The table summarizes PBEsol+U results from VASP 6.6.1 for the lattice parameter a and band gap of 10 crystals of space group P3m1 that contain sulfur. Only the mean atomic mass is not computed here. It is fixed by the formula of each crystal.

```json
[
  {"crystal": "BeCd3Se2S2", "mean atomic mass (u)": 71, "a (Å)": 4.03, "band gap (eV)": 0.98},
  {"crystal": "Mg2SeS", "mean atomic mass (u)": 40, "a (Å)": 4.10, "band gap (eV)": 2.52},
  {"crystal": "MgCd3Se2S2", "mean atomic mass (u)": 73, "a (Å)": 4.20, "band gap (eV)": 1.03},
  {"crystal": "ZnPbS2", "mean atomic mass (u)": 84, "a (Å)": 3.83, "band gap (eV)": 0.69},
  {"crystal": "ZnCdSeS", "mean atomic mass (u)": 72, "a (Å)": 4.00, "band gap (eV)": 0.67},
  {"crystal": "HgPbS2", "mean atomic mass (u)": 118, "a (Å)": 4.19, "band gap (eV)": 0.62},
  {"crystal": "Hg2SeS", "mean atomic mass (u)": 128, "a (Å)": 4.25, "band gap (eV)": 0.00},
  {"crystal": "Cd3SnSe2S2", "mean atomic mass (u)": 85, "a (Å)": 4.21, "band gap (eV)": 0.85},
  {"crystal": "Pb2SeS", "mean atomic mass (u)": 131, "a (Å)": 5.04, "band gap (eV)": 1.05},
  {"crystal": "ZnCd3Se2S2", "mean atomic mass (u)": 78, "a (Å)": 4.12, "band gap (eV)": 0.80}
]
```

The lattice parameter a spans from 3.83 Å for ZnPbS2 up to 5.04 Å for Pb2SeS. Broadly, crystals with a larger lattice parameter a also tend to have a higher mean atomic mass. Mg2SeS does not fit this tendency: its lattice parameter a is larger than that of ZnPbS2 (4.10 Å against 3.83 Å), yet its mean atomic mass is lower (40 u against 84 u).